For 14 crystals of space group F-43m that contain nickel, the density and lattice parameter a were computed at the EAM level in LAMMPS 22 Jul 2025 and are listed here. The mean atomic mass was not a result of the calculations. It follows from the formula.

\begin{tabular}{lrrr}
\hline
crystal & mean atomic mass (u) & density (g/cm³) & a (Å) \\
\hline
AlNiCuAg & 64 & 7.450 & 6.120 \\
FeCoNi2 & 58 & 8.524 & 5.656 \\
ZrNi5 & 64 & 8.761 & 6.632 \\
NiCu2Ag & 73 & 9.017 & 6.003 \\
CoNi2Mo & 68 & 9.023 & 5.852 \\
CoNi2Pd & 71 & 9.584 & 5.808 \\
TiTaNi4 & 77 & 10.118 & 6.726 \\
AlNiCuAu & 87 & 10.239 & 6.078 \\
TiNiCuW & 88 & 10.439 & 6.084 \\
TiNiWMo & 97 & 10.493 & 6.254 \\
AlNiCuPt & 86 & 11.276 & 5.875 \\
FeNi2Pt & 92 & 13.242 & 5.695 \\
NiCu2Pt & 95 & 13.356 & 5.743 \\
NiAgAu2 & 140 & 14.828 & 6.309 \\
\hline
\end{tabular}

The highest density in the table was found for NiAgAu2, at 14.828 g/cm³. The lowest density was that of AlNiCuAg, at 7.450 g/cm³. On the whole, the density tended to be higher where the mean atomic mass was higher. Comparing TiNiCuW with AlNiCuPt gave an exception. TiNiCuW had a higher mean atomic mass, 88 u against 86 u, and still a density that was lower, 10.439 g/cm³ against 11.276 g/cm³. For TiNiCuW the mean atomic mass was higher than for AlNiCuPt, yet the density was lower. This followed from the volume per atom, which was 14.08 Å³ for TiNiCuW and 12.68 Å³ for AlNiCuPt. Likewise, TiNiWMo had a higher mean atomic mass than FeNi2Pt, 97 u as opposed to 92 u, while the density of TiNiWMo was lower than that of FeNi2Pt, 10.493 g/cm³ as opposed to 13.242 g/cm³. TiNiWMo came out less dense than FeNi2Pt despite its heavier atoms. The reason was its larger volume per atom, 15.29 Å³ compared with 11.55 Å³. Some of these crystals exist only on paper, and calculations of this kind do not tell whether they can be made.